Crystals that contain antimony: mean nearest-neighbour distance and formation energy

For 12 crystals that contain antimony, mean nearest-neighbour distance and formation energy were calculated with VASP at the PBEsol level, and the results are collected below. Only the mean atomic mass does not come from the calculations, since it follows directly from the formula.

```
crystal         structure  mean nearest-neighbour distance (Å)  formation energy (eV/atom)  mean atomic mass (u)
Co4Sb3AsS4             R3                                2.325                       −0.48                    67
Ga6SbAsP4              Pm                                2.380                       −0.30                    62
Al5Ga2InSb2As6         Pm                                2.491                       −0.28                    68
Al2GaIn2SbAs4          Cm                                2.508                       −0.24                    77
Cu3Sb2              Pn-3m                                2.553                        0.29                    87
NiSb            NiAs type                                2.565                       −0.32                    90
AlSb2P3              Imm2                                2.578                       −0.03                    61
Nb4FeRu3Sb4         P-43m                                2.594                       −0.40                   101
Li9Sb2As             Cmcm                                2.594                       −0.66                    32
MgGeSb2            Pna2_1                                2.676                       −0.03                    85
In2SbP               R-3m                                2.810                       −0.01                    96
BaSrSbCl           P4/mmm                                3.272                       −1.57                    96
```

As far as this table goes, knowing the mean atomic mass says little about the formation energy. Among these crystals, Cu3Sb2 has the highest formation energy (0.29 eV/atom) and BaSrSbCl the lowest (−1.57 eV/atom). These calculations leave open whether all the crystals can be made, and some are known only on paper.